This table summarizes calculated values of formation energy and mean nearest-neighbour distance for 14 crystals that contain boron. Each value comes from PBEsol, as implemented in VASP 6.6.1.

```
crystal        structure  formation energy (eV/atom)  mean nearest-neighbour distance (Å)
Ni4B3               C2/c                       −0.34                               1.9691
ScBN2             P4/mmm                       −0.08                               2.0861
Na4InBH8Cl2O8      P-4m2                       −1.53                               1.3795
AlAuRu3B7             Pm                       −0.05                               1.9899
SrAl2B2O7            R32                       −2.91                               1.5505
YRuB               P-62m                       −0.26                               2.4968
HfNb3B8           P6/mmm                       −0.87                               2.0055
GaB2AsN2            P3m1                       −0.13                               1.7746
AuBS2               P3m1                        0.09                               1.9714
AgBO2              I-42d                       −1.48                               1.7195
Zn6AlGa2BN8           P1                       −0.28                               1.8035
AlBAs2              P3m1                        0.02                               2.1832
AlIn2B3As6            Cm                        0.10                               2.1958
Ga5BSb2N4           P3m1                       −0.21                               1.9663
```

Crystals with a higher formation energy tend to have a larger mean nearest-neighbour distance as well. Among the departures from this tendency is AuBS2. Its formation energy of 0.09 eV/atom exceeds the −0.26 eV/atom of YRuB, whereas its mean nearest-neighbour distance (1.9714 Å) is smaller than the 2.4968 Å found for YRuB.

The comparison of GaB2AsN2 with HfNb3B8 gives a further case of this kind. With a formation energy of −0.13 eV/atom, GaB2AsN2 lies above HfNb3B8 at −0.87 eV/atom, and still its mean nearest-neighbour distance (1.7746 Å) is smaller than that of HfNb3B8 (2.0055 Å). The largest mean nearest-neighbour distance in the table belongs to YRuB (2.4968 Å), and the smallest to Na4InBH8Cl2O8 (1.3795 Å).